A survey of maximum atomic spin moment and mean nearest-neighbour distance in crystals that contain manganese

This table gathers the maximum atomic spin moment and mean nearest-neighbour distance of 21 crystals that contain manganese, all computed at the vdW-DF-C09 level with SIESTA 5.4.2.

```
crystal            max. spin moment of an atom (μB)  mean nearest-neighbour distance (Å)
MnCo (WC type)                                0.247                                 2.41
MnHg2Ge2 (Fmmm)                               0.743                                 2.48
MnHg2Sn2 (Fmmm)                               1.076                                 2.61
MnGa2Hg2 (Fmmm)                               1.253                                 2.49
MnNi (Amm2)                                   1.876                                 2.46
MnAlCo2 (Heusler)                             2.508                                 2.44
BaMnIrAs2 (I-4m2)                             2.567                                 2.64
MnSnS3 (R3m)                                  2.806                                 2.46
Mn4N (Pm-3m)                                  2.888                                 2.00
MnHg2Pb2 (Fmmm)                               2.891                                 2.73
Cs2MnTlH6 (Fm-3m)                             3.040                                 2.10
MnAlNi2 (Heusler)                             3.137                                 2.48
MgMn2O4 (Cmcm)                                3.386                                 1.93
NbMnO4 (I-4m2)                                3.439                                 1.98
TiMnRh2 (Heusler)                             3.627                                 2.63
LuMnRh2 (Heusler)                             3.641                                 2.74
Cs2MnTlF6 (Fm-3m)                             3.662                                 2.26
MnTe (NiAs type)                              3.880                                 2.80
VMnB2O6 (R-3)                                 4.065                                 1.52
BaMnAsCl (Cm)                                 4.119                                 2.61
MnBr2 (C2/m)                                  4.422                                 2.66
```

Of all the entries, MnBr2 shows the largest maximum atomic spin moment and MnCo the smallest: 4.422 μB against 0.247 μB. Within this set, maximum atomic spin moment and mean nearest-neighbour distance vary without an evident link. Similar maximum atomic spin moments of 2.888 μB and 2.891 μB conceal a clear difference in mean nearest-neighbour distance between Mn4N and MnHg2Pb2: 2.00 Å compared with 2.73 Å. Not every crystal in this list is known to be obtainable, and calculations of this sort cannot decide the question. A few exist only on paper.